### Table of calculated bulk modulus, density and volume per atom: elemental crystals

The following table gives the bulk modulus, density and volume per atom of 9 elemental crystals, as calculated in LAMMPS 22 Jul 2025 with Tersoff.

| crystal | structure | bulk modulus (GPa) | density (g/cm³) | volume per atom (Å³) |
|---|---|---|---|---|
| Ge | P4_32_12 | 33.26 | 5.54 | 21.8 |
| Ge | Ia-3 | 72.21 | 5.75 | 21.0 |
| Ge | P6_3/mmc | 75.79 | 5.33 | 22.6 |
| Si | Cmcm | 83.32 | 2.12 | 22.0 |
| Si | Ia-3 | 95.72 | 2.54 | 18.3 |
| Si | diamond | 97.78 | 2.33 | 20.0 |
| Si | P6_3/mmc | 97.81 | 2.33 | 20.0 |
| C | R-3 | 419.46 | 3.56 | 5.6 |
| C | diamond | 446.20 | 3.52 | 5.7 |

In most cases, a higher bulk modulus goes together with a smaller volume per atom. Compare Ge (P6_3/mmc) and Ge (P4_32_12): the bulk modulus is higher for Ge (P6_3/mmc) (75.79 GPa as opposed to 33.26 GPa), yet the volume per atom of Ge (P6_3/mmc) is larger, at 22.6 Å³ against 21.8 Å³. A further exception appears for Si (Cmcm) and Ge (Ia-3). Although the bulk modulus of Si (Cmcm) (83.32 GPa) is higher than that of Ge (Ia-3) (72.21 GPa), the volume per atom of Si (Cmcm), 22.0 Å³, is larger than the 21.0 Å³ found for Ge (Ia-3). The highest bulk modulus in the table belongs to C (diamond) (446.20 GPa), and the lowest belongs to Ge (P4_32_12) (33.26 GPa). Splitting the table by whether the crystals contain germanium gives 3 crystals with a mean bulk modulus of 60.42 GPa, and a mean of 206.72 GPa for the rest.